Calculated values of the volumes per atom for 11 crystals of space group P-4m2 that contain sulfur are collected in the table. The calculations used PET-OMAD-S in UPET 0.3.1. Unlike the other columns, the mean atomic mass is not calculated but taken from the formula.

```
crystal,volume per atom (Å³),mean atomic mass (u)
Hg4Se3S,27.916,133.9
Hg2SeS,27.036,128.1
CdPbS2,29.455,95.9
Cd4Se3S,27.251,89.8
In3CuSb2S2,26.993,89.5
Cd2SeS,26.384,84.0
CdSnS2,28.752,73.8
Zn2TeS,23.371,72.6
Zn2SeS,20.740,60.4
MgCdS2,23.590,50.2
ZnCuS2,18.017,48.3
```

A larger volume per atom mostly goes with a higher mean atomic mass in this table. Against this tendency, CdSnS2 has a larger volume per atom than Hg2SeS (28.752 Å³ against 27.036 Å³) and still a lower mean atomic mass (73.8 u against 128.1 u). Similar volume per atom does not mean similar mean atomic mass. For Hg2SeS and Cd4Se3S the volume per atom is 27.036 Å³ and 27.251 Å³, the mean atomic mass 128.1 u and 89.8 u.